All 12 films that contain platinum in the table were run through GPAW with PBEsol to obtain their density of states near the Fermi level, surface energy and work function.

| crystal | crystal structure | film | DOS within 0.2 eV of the Fermi level (states/eV per atom) | surface energy (J/m²) | work function (eV) |
|---|---|---|---|---|---|
| NiPtSi(110) | half-Heusler | 7.7 Å | 0.528 | 1.756 | 5.06 |
| CoPtO2(11-20) | R-3m | 4.2 Å | 0.886 | 1.915 | 4.77 |
| PtIr3(010) | Pmmn | 5.8 Å | 1.357 | 2.996 | 5.61 |
| BaPtSb(11-20) | P-6m2 | 9.1 Å | 0.817 | 0.807 | 3.54 |
| YGa3Pt(100) | I-4m2 | 6.1 Å | 0.507 | 1.288 | 3.98 |
| TiAl3NiPt(010) | Amm2 | 7.8 Å | 0.613 | 1.849 | 4.45 |
| Sr2CdPt2(100) | Immm | 6.8 Å | 0.365 | 0.881 | 3.19 |
| PtIr(11-20) | R-3m | 9.6 Å | 1.567 | 2.728 | 5.22 |
| NiPtMo(100) | Imm2 | 5.4 Å | 0.789 | 2.665 | 4.86 |
| PdPt2Sn6(10-10) | P-3m1 | 15.7 Å | 0.464 | 0.942 | 4.44 |
| NbPt2(110) | Immm | 9.1 Å | 0.638 | 2.260 | 4.87 |
| Al4Ni3Pt(110) | P4/mmm | 8.2 Å | 0.435 | 1.624 | 4.79 |

On the whole, surface energy and work function rise together. Where the surface energy is higher, the work function is mostly larger too. Compared with NiPtSi(110), CoPtO2(11-20) has a higher surface energy, 1.915 J/m² against 1.756 J/m², and nevertheless a smaller work function, 4.77 eV against 5.06 eV. Of all entries, PtIr3(010) comes out with the largest work function (5.61 eV) and Sr2CdPt2(100) with the smallest work function (3.19 eV).